# Lattice parameter b, volume per atom and formation energy of crystals of space group Cm that contain nitrogen

Using vdW-DF-cx in SIESTA 5.4.2, we calculated the lattice parameter b, volume per atom and formation energy of 10 crystals of space group Cm that contain nitrogen, and the results are listed below. Unlike the other columns, the mean atomic mass comes straight from the formula rather than from the calculations.

| crystal | mean atomic mass (u) | b (Å) | volume per atom (Å³) | formation energy (eV/atom) |
|---|---|---|---|---|
| AlB2N3 | 15.1 | 2.657 | 9.4 | -1.15 |
| ScB2N3 | 18.1 | 2.684 | 8.5 | -1.36 |
| InB2N3 | 29.7 | 2.640 | 10.7 | -0.60 |
| Sc2Al3InN6 | 30.8 | 3.072 | 10.3 | -1.45 |
| Sc4AlInN6 | 33.8 | 3.154 | 11.1 | -1.80 |
| AlGa2As2N | 55.0 | 3.781 | 18.8 | -0.41 |
| AlInSbN | 69.4 | 3.260 | 20.1 | -0.28 |
| Zr2Hf2CN3 | 74.2 | 3.236 | 12.0 | -1.94 |
| GaInSbN | 80.1 | 3.313 | 20.6 | -0.06 |
| In6Sb3PN2 | 92.8 | 4.174 | 26.9 | 0.16 |

At the top end of the formation energy range sits In6Sb3PN2 with 0.16 eV/atom, and at the bottom end sits Zr2Hf2CN3 with -1.94 eV/atom. A higher formation energy mostly comes with a larger volume per atom in this table, though not in every case. Exceptions exist. For AlB2N3, the formation energy is -1.15 eV/atom and the volume per atom 9.4 Å³, for Zr2Hf2CN3 they are -1.94 eV/atom and 12.0 Å³, so the formation energy of AlB2N3 is higher while its volume per atom is smaller. On average, the formation energy is -0.06 eV/atom for the 3 crystals that contain antimony, and -1.24 eV/atom for the others.